For this table I ran VASP 6.6.1 with r2SCAN+rVV10 on 12 crystals of space group R3m and took their minimum direct gaps from the output. The structures themselves come from an earlier relaxation with PBEsol. The mean atomic mass is not something I calculated. It follows directly from the formula.

| crystal | mean atomic mass (u) | minimum direct gap (eV) |
|---|---|---|
| GaB4P2N3 | 21.69 | 1.1 |
| GeSn3Te4 | 117.39 | 0.1 |
| Al2SbP | 51.67 | 0.8 |
| ScZnGaO4 | 34.87 | 2.9 |
| ZnBeS2 | 34.63 | 3.9 |
| AlBN2 | 16.45 | 4.5 |
| Cd2TeS | 96.12 | 0.4 |
| AlBAs2 | 46.91 | 0.8 |
| LaN3O6 | 27.69 | 2.7 |
| AlBP2 | 24.93 | 1.8 |
| Ga3BAs4 | 64.96 | 0.2 |
| Al2SbAs | 62.66 | 0.9 |

There is a loose tendency for crystals with a larger minimum direct gap to have a lower mean atomic mass. ScZnGaO4 and GaB4P2N3 don't fit the trend. Although ScZnGaO4 has the larger minimum direct gap (2.9 eV versus 1.1 eV), its mean atomic mass is higher: 34.87 u against 21.69 u. The same happens with ZnBeS2 and AlBP2. The minimum direct gap is 3.9 eV for ZnBeS2 and 1.8 eV for AlBP2, so the minimum direct gap of ZnBeS2 is larger, and still the mean atomic mass of ZnBeS2 (34.63 u) is higher than that of AlBP2 (24.93 u). For the 3 crystals that contain nitrogen I get a mean minimum direct gap of 2.8 eV, against 1.3 eV for all the others.